**Crystals of space group Pm-3m: calculated bulk modulus and elastic constant C44**

The values in the table below are the bulk modulus and elastic constant C44 of 10 crystals of space group Pm-3m, calculated with MACE-MPA-0 using MACE. The mean atomic mass is listed only for reference, since it follows from the formula rather than from the calculations.

```
crystal,mean atomic mass (u),bulk modulus (GPa),C44 (GPa)
Cd3PbTe4,131.85,41,14.76
Mg3CuO4,25.06,162,111.79
GdNi3B,68.83,132,5.70
NdB6,29.87,200,62.89
ZnCo3N,51.24,219,82.62
Ba3GeS4,76.61,46,17.44
La3MgO,91.41,52,31.09
Sn4Se3S,92.98,50,10.41
Eu3CdO4,79.04,96,50.64
Ca3SbN,51.20,59,47.54
```

The bulk modulus tends to move opposite to the mean atomic mass, in the sense that crystals whose mean atomic mass is higher mostly have a lower bulk modulus. An example that does not follow the pattern is GdNi3B, whose mean atomic mass of 68.83 u exceeds the 51.20 u of Ca3SbN, while the bulk modulus of GdNi3B (132 GPa) is higher than that of Ca3SbN (59 GPa). ZnCo3N comes out with the highest bulk modulus in the table (219 GPa), and Cd3PbTe4 with the lowest bulk modulus (41 GPa). ZnCo3N and Ca3SbN have nearly the same mean atomic mass, 51.24 u and 51.20 u, yet their bulk moduli differ clearly, at 219 GPa and 59 GPa.